**Formation energy, density and mean nearest-neighbour distance of crystals that contain selenium**

Given below are formation energy, density and mean nearest-neighbour distance of 9 crystals that contain selenium, as calculated with PBEsol using VASP 6.6.1. No calculation was needed for the mean atomic mass, which follows directly from the formula.

| crystal | mean atomic mass (u) | formation energy (eV/atom) | density (g/cm³) | mean nearest-neighbour distance (Å) |
|---|---|---|---|---|
| Y3BiSe4 (Pm-3m) | 98.95 | -1.3518 | 6.67 | 2.91 |
| AlGaSe3 (Cm) | 66.72 | -0.6185 | 5.03 | 2.44 |
| K2SnSe3 (P-1) | 72.30 | -0.8602 | 3.65 | 2.79 |
| Pd4Sb4Te3Se (R3) | 114.54 | -0.4031 | 8.39 | 2.67 |
| Cd7Se3S4 (R3m) | 82.29 | -0.5867 | 5.21 | 2.55 |
| Li6SeC (R-3m) | 16.58 | -0.2004 | 2.38 | 2.18 |
| LiW6Se8 (R-3) | 116.12 | -0.4237 | 9.76 | 2.53 |
| Zn4CdSe3S2 (I-4m2) | 67.50 | -0.6812 | 5.07 | 2.40 |
| Zn2SeS (I-42d) | 60.45 | -0.7353 | 4.84 | 2.35 |

The largest mean nearest-neighbour distance is found for Y3BiSe4 (2.91 Å), the smallest for Li6SeC (2.18 Å). Where the mean atomic mass is higher, the mean nearest-neighbour distance is usually larger as well. Against this trend, the mean nearest-neighbour distance of LiW6Se8 (2.53 Å) is smaller than that of K2SnSe3 (2.79 Å), even though the mean atomic mass of LiW6Se8 (116.12 u) is higher than that of K2SnSe3 (72.30 u).